Band gap and electron affinity of films with (001) faces

The table below lists the band gap and electron affinity of 14 films with (001) faces, all calculated with r2SCAN+rVV10 in VASP. Before these calculations, the structures were relaxed with a different method, r2SCAN.

| crystal | crystal structure | film | band gap (eV) | electron affinity (eV) |
|---|---|---|---|---|
| KHgS(001) | C2/m | 14.2 Å | 1.324 | 1.903 |
| MgHf2O5(001) | Cmcm | 5.2 Å | 3.776 | 1.929 |
| MgSiO3(001) | C2/c | 7.4 Å | 3.762 | 2.419 |
| Sc2AlN3(001) | I4/mmm | 19.6 Å | 0.507 | 2.716 |
| ScNbO4(001) | P2/c | 10.1 Å | 3.462 | 3.573 |
| Si(001) | diamond | 8.2 Å, H-capped | 1.695 | 3.619 |
| SiO2(001) | rutile | 9.4 Å | 3.286 | 3.753 |
| HfSnO4(001) | P2_1/c | 10.7 Å | 2.997 | 3.996 |
| CaMoO4(001) | I4_1/a | 11.3 Å | 3.716 | 4.017 |
| AgCl(001) | rock salt | 21.8 Å | 1.420 | 4.236 |
| RuTe2(001) | Pa-3 | 12.8 Å | 0.532 | 4.539 |
| NaReO4(001) | I4_1/a | 11.5 Å | 3.808 | 4.599 |
| TiGeO4(001) | P2_1/c | 9.8 Å | 2.403 | 4.727 |
| SnO2(001) | Fd-3m | 8.9 Å | 1.581 | 4.955 |

We find no clear connection between the electron affinity and the band gap of these crystals. Take KHgS(001) and MgHf2O5(001): their electron affinities (1.903 eV and 1.929 eV) are close, while their band gaps (1.324 eV and 3.776 eV) are clearly apart. The electron affinity is largest for SnO2(001), at 4.955 eV, and smallest for KHgS(001), at 1.903 eV.